Calculated with revPBE in Quantum ESPRESSO, the minimum direct gaps of 9 crystals that contain copper are collected in the table below. Structures used here come from an earlier relaxation with PBEsol. Unlike the other columns, the mean atomic mass comes directly from the formula.

| crystal | structure | mean atomic mass (u) | minimum direct gap (eV) |
|---|---|---|---|
| ScInCu2O4 | P2/m | 43.9 | 1.50 |
| GaInCu2O4 | P2/m | 47.0 | 0.69 |
| CdCu2SnO4 | C2/m | 52.8 | 0.46 |
| AlCuO2 | P6_3/mmc | 30.6 | 2.54 |
| CuScO2 | P6_3/mmc | 35.1 | 2.35 |
| InCuO2 | P6_3/mmc | 52.6 | 0.84 |
| Cu2O | Pn-3m | 47.7 | 0.62 |
| GaCuO2 | P6_3/mmc | 41.3 | 1.79 |
| AlInCu2O4 | P2/m | 41.6 | 1.22 |

As a rule, a higher mean atomic mass goes with a smaller minimum direct gap in this table, though not in every case. Not every pair follows this. For ScInCu2O4, the mean atomic mass is higher than for AlInCu2O4 (43.9 u against 41.6 u), but the minimum direct gap is larger (1.50 eV against 1.22 eV).